**Table of maximum zone-centre phonon frequency without LO shift and refractive index for crystals of space group Cmcm**

For 8 crystals of space group Cmcm, maximum zone-centre phonon frequency without LO shift and refractive index were computed at the PBE level with Quantum ESPRESSO 7.5, as listed below.

| crystal | max. phonon at Γ, no LO shift (cm⁻¹) | long-wavelength refractive index |
|---|---|---|
| NaBF4 | 1057.25 | 1.32 |
| KTaO3 | 870.35 | 1.65 |
| NaHO | 3801.73 | 1.53 |
| LiTaO3 | 857.05 | 1.78 |
| TlCl | 100.13 | 2.08 |
| AgBF4 | 1023.75 | 1.45 |
| CaBi2O4 | 487.75 | 2.67 |
| CsAuSe | 221.93 | 2.08 |

A higher maximum zone-centre phonon frequency without LO shift tends to go with a lower refractive index in this set. Compare CaBi2O4 with TlCl: maximum zone-centre phonon frequency without LO shift 487.75 cm⁻¹ and 100.13 cm⁻¹, refractive index 2.67 and 2.08. Here the higher maximum zone-centre phonon frequency without LO shift comes with the higher refractive index.